# Crystals of space group P-3m1: volume per atom and formation energy

For 7 crystals of space group P-3m1, the volume per atom and formation energy listed here were obtained from calculations with PBE, carried out in the unnamed code. The mean atomic mass is not a result of the calculations. It follows directly from the chemical formula.

| crystal | mean atomic mass (u) | volume per atom (Å³) | formation energy (eV/atom) |
|---|---|---|---|
| GdSc2InO6 | 46 | 12.43 | -2.8594 |
| SiGeO4 | 27 | 19.23 | -2.0798 |
| Zr5TiN6 | 49 | 11.71 | -1.7058 |
| HgSnPb4Se6 | 135 | 28.65 | -0.4519 |
| LaMg2In9 | 102 | 26.39 | -0.1510 |
| Mn3In2Co6Sb | 72 | 13.39 | -0.0008 |
| Hg3Bi2 | 204 | 30.46 | 0.1186 |

Of the crystals in the table, Hg3Bi2 has the highest formation energy, at 0.1186 eV/atom, and GdSc2InO6 the lowest, at -2.8594 eV/atom. The formation energy generally increases with the mean atomic mass. Where the mean atomic mass is higher, the formation energy is for the most part higher too. An exception is found in HgSnPb4Se6 and Mn3In2Co6Sb. The mean atomic mass of HgSnPb4Se6 is higher (135 u against 72 u), but its formation energy, at -0.4519 eV/atom, is lower than that of Mn3In2Co6Sb, at -0.0008 eV/atom.